This table covers 7 crystals of three elements. For each crystal it gives maximum zone-centre phonon frequency without LO shift, mean nearest-neighbour distance and minimum optical phonon frequency, as calculated with PET-OMAD-S+D3(BJ) in UPET.

| crystal | max. phonon at Γ, no LO shift (cm⁻¹) | mean nearest-neighbour distance (Å) | min. optical phonon at Γ (cm⁻¹) |
|---|---|---|---|
| As2Te2Se (R-3m) | 213.04 | 2.7757 | 60.8 |
| Mg3ZnS4 (Pm-3m) | 338.97 | 2.5402 | 78.2 |
| MoSeS (P-6m2) | 451.88 | 2.4410 | 37.2 |
| ScInN2 (R-3m) | 591.08 | 2.2421 | 157.9 |
| YAl4N5 (I4/m) | 765.37 | 1.9706 | −144.0 |
| CaSeO4 (I4_1/a) | 847.53 | 1.7823 | 146.1 |
| Ta3VO10 (Pm) | 946.82 | 1.8673 | −560.1 |

A larger mean nearest-neighbour distance mostly goes with a lower maximum zone-centre phonon frequency without LO shift. This is a tendency, not a strict rule. Compare Ta3VO10 with CaSeO4. The mean nearest-neighbour distance of Ta3VO10 is larger: 1.8673 Å against 1.7823 Å. The maximum zone-centre phonon frequency without LO shift of Ta3VO10 is higher: 946.82 cm⁻¹ against 847.53 cm⁻¹. The mean nearest-neighbour distance ranges from 1.7823 Å for CaSeO4 to 2.7757 Å for As2Te2Se.

Some phonon frequencies in the table may be negative. Each negative value represents an imaginary frequency. An imaginary frequency marks the structure as unstable in this form.